Using GPAW 26.7.0 with revPBE, we calculated the densities of states near the Fermi level of 10 crystals that contain vanadium. Here are the numbers. The geometries come from an earlier relaxation with r2SCAN. Unlike the other columns, the mean atomic mass is simply worked out from the formula.

| crystal | mean atomic mass (u) | DOS within 0.2 eV of the Fermi level (states/eV per atom) |
|---|---|---|
| V3Ga (Cmmm) | 55.64 | 1.04 |
| V2Se5 (I4/mmm) | 70.96 | 0.75 |
| ZrNbV2Si4 (Pmm2) | 49.79 | 0.69 |
| V2S5 (I4/mmm) | 37.45 | 0.66 |
| ZrTi2VSi4 (Pmmm) | 43.78 | 0.60 |
| TaVS5 (I4mm) | 56.03 | 0.58 |
| Ti3VSi2Ge2 (Pm) | 49.50 | 0.53 |
| HfV3C4 (C2/m) | 47.42 | 0.50 |
| V3B4 (Immm) | 28.01 | 0.41 |
| V2O5 (I4/mmm) | 25.98 | 0.29 |

The density of states near the Fermi level and the mean atomic mass mostly move together here. A crystal with a higher density of states near the Fermi level usually also has a higher mean atomic mass. For V2S5 against Ti3VSi2Ge2 it works the other way: the higher density of states near the Fermi level belongs to V2S5 (0.66 states/eV per atom against 0.53 states/eV per atom), but the mean atomic mass of V2S5 is lower (37.45 u against 49.50 u). We can follow one group of the periodic table in the series V2O5 0.29 states/eV per atom, V2S5 0.66 states/eV per atom, V2Se5 0.75 states/eV per atom. With each step down, the density of states near the Fermi level rises. For the density of states near the Fermi level, the range runs from 0.29 states/eV per atom for V2O5 up to 1.04 states/eV per atom for V3Ga.